# Results for point defects in crystals that contain selenium: distance to the site's neighbours and maximum gap near the Fermi level

This table covers 7 point defects in crystals that contain selenium. For each of them it gives the distance to the site's neighbours and maximum gap near the Fermi level. The values come from PBEsol calculations run in the unnamed code.

| crystal | crystal structure | defect | mean distance to neighbours (Å) | max. gap near the Fermi level (eV) |
|---|---|---|---|---|
| GeSe | – | 12.5% Tl, sheet | 3.053 | 0.54 |
| Cd3TeSe2 | Cmc2_1 | Cl-doped, cell of 36 atoms | 2.803 | 0.56 |
| SiSnSe2S2 | C2 | 25% Cl | 2.602 | 0.78 |
| Cd5HgSe5S | R3 | P-doped, cell of 48 atoms | 2.477 | 0.34 |
| HfSe2 | – | Te-doped, sheet, cell of 48 atoms | 2.874 | 0.37 |
| CdAg2SnSeS3 | Cm | 16.7% Cl | 2.765 | 0.39 |
| PtGeSe2S2 | – | Cl-doped, sheet, cell of 36 atoms | 2.565 | 0.91 |

Sorted by distance to the site's neighbours, the table starts with P-doped Cd5HgSe5S at 2.477 Å. It ends with GeSe with 12.5% Tl at 3.053 Å. In this table, the distance to the site's neighbours does not follow the maximum gap near the Fermi level in any clear way. The mean distance to the site's neighbours is 2.602 Å for the 4 crystals that contain sulfur. For the rest it is 2.910 Å.